The table holds calculated band gaps. It covers 10 crystals that contain germanium. The method is r2SCAN+rVV10, and the program is VASP. Geometries were taken from a PBEsol relaxation done beforehand. The mean atomic mass follows directly from the formula of each crystal.

<table>
<tr><th>crystal</th><th>structure</th><th>band gap (eV)</th><th>mean atomic mass (u)</th></tr>
<tr><td>TiGe3O8</td><td>P2/m</td><td>1.823</td><td>32.81</td></tr>
<tr><td>In2SiGeO7</td><td>Cm</td><td>3.123</td><td>40.21</td></tr>
<tr><td>MgCdGe2O4</td><td>R3m</td><td>0.436</td><td>43.25</td></tr>
<tr><td>SiGeSn2N4</td><td>Pmc2_1</td><td>0.728</td><td>49.27</td></tr>
<tr><td>Si3Ge7</td><td>Imm2</td><td>0.655</td><td>59.27</td></tr>
<tr><td>TiNbSiGe</td><td>Pmmm</td><td>0.000</td><td>60.37</td></tr>
<tr><td>TiNbGe2</td><td>Amm2</td><td>0.000</td><td>71.51</td></tr>
<tr><td>NiPdGe</td><td>P6_3/mmc</td><td>0.000</td><td>79.25</td></tr>
<tr><td>RuGe</td><td>P2_13</td><td>0.200</td><td>86.85</td></tr>
<tr><td>GeSb2Te2Se2</td><td>R3m</td><td>0.000</td><td>104.18</td></tr>
</table>

For the 3 crystals that contain oxygen, the band gap averages 1.794 eV. For all others it averages 0.226 eV. A larger band gap tends to go with a lower mean atomic mass. RuGe and TiNbSiGe run against this tendency. The band gap of RuGe is larger, at 0.200 eV against 0.000 eV. Yet its mean atomic mass is higher, at 86.85 u against 60.37 u.